Films that contain titanium: calculated density of states near the Fermi level, surface energy and work function

Here we give the density of states near the Fermi level, surface energy and work function for 7 films that contain titanium. These are calculated values, obtained with PBE in VASP.

| crystal | crystal structure | film | DOS within 0.2 eV of the Fermi level (states/eV per atom) | surface energy (J/m²) | work function (eV) |
|---|---|---|---|---|---|
| TiVC2(11-20) | R-3m | 9.0 Å | 0.471 | 3.250 | 4.02 |
| HfTiN2(11-20) | P-6m2 | 7.6 Å | 0.604 | 2.547 | 3.84 |
| Ti3WCN(010) | Imm2 | 6.4 Å | 0.610 | 1.964 | 3.60 |
| Ti4NbN5(001) | Immm | 7.6 Å | 0.617 | 2.617 | 3.09 |
| TiMoHN(11-20) | R3m | 8.9 Å | 0.667 | 2.290 | 3.54 |
| Ti4CN(100) | C2/m | 13.4 Å | 0.698 | 1.943 | 3.78 |
| ZrTiN(100) | Pmn2_1 | 6.4 Å | 1.031 | 2.214 | 3.07 |

The density of states near the Fermi level ranges from 0.471 states/eV per atom for TiVC2(11-20) to 1.031 states/eV per atom for ZrTiN(100). Crystals with a larger work function tend to have a lower density of states near the Fermi level, though not without exceptions. Ti4CN(100) goes against the trend when set beside Ti4NbN5(001). Its work function is larger, 3.78 eV against 3.09 eV, while its density of states near the Fermi level is higher, 0.698 states/eV per atom against 0.617 states/eV per atom. Although the work function of Ti4NbN5(001) (3.09 eV) is close to that of ZrTiN(100) (3.07 eV), their density of states near the Fermi level differs clearly, at 0.617 states/eV per atom and 1.031 states/eV per atom.